We report the lattice parameters a of 9 crystals with the zinc-blende structure, calculated at the BEEF-vdW level with VASP 6.6.1. Unlike the other columns, the mean atomic mass follows from the composition.

| crystal | mean atomic mass (u) | a (Å) |
|---|---|---|
| BAs | 42.87 | 4.83 |
| GaF | 44.36 | 5.78 |
| GaP | 50.35 | 5.52 |
| BeTe | 68.31 | 5.69 |
| GaAs | 72.32 | 5.78 |
| GaSb | 95.74 | 6.26 |
| HgS | 116.33 | 6.06 |
| HgSe | 139.78 | 6.34 |
| HgTe | 164.09 | 6.74 |

Among these crystals, HgTe has the largest lattice parameter a (6.74 Å) and BAs the smallest (4.83 Å). Crystals with a larger lattice parameter a tend to have a higher mean atomic mass as well. An exception appears for GaF and BeTe, where GaF has the larger lattice parameter a (5.78 Å against 5.69 Å) but a lower mean atomic mass (44.36 u against 68.31 u). On average, the lattice parameter a is 6.38 Å for the 3 crystals that contain mercury and 5.64 Å for the others. Down a single group of the periodic table, the lattice parameter a climbs step by step: HgS 6.06 Å, HgSe 6.34 Å, HgTe 6.74 Å.